## Transverse speed of sound and Young's modulus for a set of crystals of four elements

I calculated the transverse speed of sound and Young's modulus of 18 crystals of four elements with PET-OMAD-S in UPET, and the results are in the table below.

```
crystal,transverse speed of sound (km/s),Young's modulus (GPa)
Cs2CdPbBr6 (P4/mmm),1.384,24
Na8Mg3InPb4 (P-6m2),1.746,33
CdHg2Se2S (Cmc2_1),1.392,38
Sr2BN2Cl (R-3m),2.103,41
ZnHg5SeS5 (P2),1.523,47
Ga3In2AuAs6 (P3m1),1.779,52
Cu4BiSb3S8 (Pm),2.198,70
Al2B3P4N (Cm),3.237,71
Al2In3SbP4 (Cm),2.696,81
Y6AlInN8 (P-42m),2.579,91
Al2In3P4N (R3m),2.896,92
Ba2ZnWO6 (Fm-3m),2.743,153
TaNb3Ru4Sb4 (P-43m),2.491,163
Ti2WMoSi4 (Pmm2),3.014,172
Ba2YTaO6 (Fm-3m),3.334,201
Sr3Ca3V4O14 (Cmmm),4.313,228
Ti3VCN (Imm2),4.504,255
Ti2Nb2C3N (I4/mmm),4.981,410
```

Crystals with a higher transverse speed of sound mostly have a higher Young's modulus as well. This does not hold for Al2B3P4N and TaNb3Ru4Sb4. Although Al2B3P4N has a higher transverse speed of sound, 3.237 km/s against 2.491 km/s, its Young's modulus of 71 GPa is lower than the 163 GPa of TaNb3Ru4Sb4.

The lowest Young's modulus belongs to Cs2CdPbBr6, at 24 GPa. The highest belongs to Ti2Nb2C3N, at 410 GPa. On average, the Young's modulus is 279 GPa for the 3 crystals that contain titanium and 92 GPa for the remaining ones.